## Minimum direct gaps of crystals of space group R-3m that contain sulfur

The minimum direct gaps listed here for 7 crystals of space group R-3m that contain sulfur are calculated values. We obtained them with mBJ in VASP 6.6.1. The atomic positions and cell shapes were taken from a prior relaxation with PBE. Keep in mind that the mean atomic mass is fixed by the formula alone and is not a calculated result.

```
crystal    minimum direct gap (eV)  mean atomic mass (u)
Sr4Se3S                        3.7                    77
GeSnS2                         0.2                    64
HfSn3S8                        1.6                    66
InCo3SnS2                      0.6                    68
AgBiS2                         1.8                    95
Pb2SeS                         1.1                   131
KYS2                           4.0                    48
```

We see no clear connection between the minimum direct gap and the mean atomic mass of these crystals. The mean minimum direct gap is 0.8 eV among the 3 crystals that contain tin and 2.6 eV among the others.